For 13 crystals that contain silicon, the table reports the maximum zone-centre phonon frequency without LO shift and band gap. These are calculated values: the unnamed code was used with r2SCAN+D3(BJ) throughout.

| crystal | structure | max. phonon at Γ, no LO shift (cm⁻¹) | band gap (eV) |
|---|---|---|---|
| SiTe2 | CdI2 type | 333.6 | 0.0 |
| SiSe2 | CdI2 type | 473.9 | 0.7 |
| HfSiSe4 | I4_1/amd | 478.7 | 1.1 |
| Cd2SiGeN4 | I-4 | 867.8 | 1.8 |
| SiGeSn2O8 | P2/m | 875.5 | 2.4 |
| Ba2TiSiO6 | Fm-3m | 724.2 | 2.6 |
| SiSe2 | I-42d | 452.4 | 2.8 |
| SnSiO4 | Cmmm | 867.4 | 3.1 |
| SiS2 | I-42d | 552.8 | 3.4 |
| Y2Si2O7 | C2/m | 1087.8 | 5.5 |
| HfSiO4 | I4_1/amd | 1034.4 | 6.0 |
| SiO2 | C222_1 | 1261.8 | 6.4 |
| SiO2 | I-42d | 1120.8 | 6.7 |

Of all crystals in the table, SiO2 (C222_1) has the highest maximum zone-centre phonon frequency without LO shift (1261.8 cm⁻¹) and SiTe2 the lowest (333.6 cm⁻¹). In most cases, a crystal whose maximum zone-centre phonon frequency without LO shift is higher also has a band gap that is larger, although there are exceptions.

Compare SiGeSn2O8 with SiS2. Although SiGeSn2O8 has the higher maximum zone-centre phonon frequency without LO shift (875.5 cm⁻¹, against 552.8 cm⁻¹ for SiS2), its band gap of 2.4 eV is smaller than the 3.4 eV of SiS2. The maximum zone-centre phonon frequency without LO shift decreases step by step along SiO2 (I-42d) 1120.8 cm⁻¹, SiS2 552.8 cm⁻¹, SiSe2 (I-42d) 452.4 cm⁻¹, where one element is exchanged for the one below it in the same group. Averaged over the 7 crystals that contain oxygen, the maximum zone-centre phonon frequency without LO shift is 996.0 cm⁻¹. For the remaining crystals the mean is 526.5 cm⁻¹. Some of these crystals exist only on paper, and calculations of this kind do not show which of them can be made.